# Computed lattice parameter a, Fermi velocity and elastic constant C12 for crystals of the Cu3Au type that contain cadmium

For 6 crystals of the Cu3Au type that contain cadmium, the table gives the lattice parameter a, Fermi velocity and elastic constant C12 as calculated with r2SCAN in VASP.

| crystal | a (Å) | mean Fermi velocity (×10⁵ m/s) | C12 (GPa) |
|---|---|---|---|
| InCd3 | 4.4931 | 14.8 | 35.79 |
| CdPt3 | 4.0107 | 4.5 | 187.11 |
| TaCd3 | 4.2637 | 5.6 | 88.53 |
| NbCd3 | 4.2794 | 5.0 | 82.15 |
| Cd3Ni | 4.1304 | 8.7 | 82.99 |
| Cd3Mo | 4.2157 | 3.8 | 90.70 |

Among these crystals, CdPt3 has the highest elastic constant C12, at 187.11 GPa, and InCd3 the lowest elastic constant C12, at 35.79 GPa. Crystals with a larger lattice parameter a tend to have a lower elastic constant C12. Compared with Cd3Ni, TaCd3 has the larger lattice parameter a (4.2637 Å against 4.1304 Å), yet its elastic constant C12 is higher, at 88.53 GPa against 82.99 GPa.